## Table of formation energies: crystals that contain indium

The formation energies of 13 crystals that contain indium were computed with Quantum ESPRESSO, using PBE, and are shown in the following table. Mind that the mean atomic mass is not calculated here. It is fixed by the chemical formula.

```
crystal         structure  mean atomic mass (u)  formation energy (eV/atom)
Li2VInO4             P2/m                 30.45                     −1.8892
Sc2AlInO6              Cm                 32.77                     −2.7861
AlInB2P4              R3m                 35.91                     −0.0546
Sc2GaInO6              Cm                 37.04                     −2.5534
Sc2AlGa3In2O12         R3                 37.38                     −2.2731
Y2ScInN4            I-4m2                 49.20                     −1.2159
ScGaIn2N4            P3m1                 50.04                     −0.4296
YSc2In3N6              Cm                 50.61                     −0.7348
Ga5In3As4N4          P3m1                 65.55                      0.0708
ScNbInC            P6_3mc                 66.17                     −0.5891
Al2In3Sb2As3          R3m                 86.67                     −0.2112
AlIn5As6             Immm                 87.55                      0.0894
ZrInCoAu             P4mm                115.49                     −0.2482
```

The formation energy ranges from −2.7861 eV/atom for Sc2AlInO6 to 0.0894 eV/atom for AlIn5As6. As a rule, the mean atomic mass is higher where the formation energy is higher, though the rule is not strict. One exception is AlInB2P4. Its formation energy is higher than that of YSc2In3N6 (−0.0546 eV/atom against −0.7348 eV/atom), and still its mean atomic mass, at 35.91 u, is lower than that of YSc2In3N6, at 50.61 u. If we separate the 4 crystals that contain oxygen from the rest, their mean formation energy is −2.3754 eV/atom, against −0.3692 eV/atom for the rest.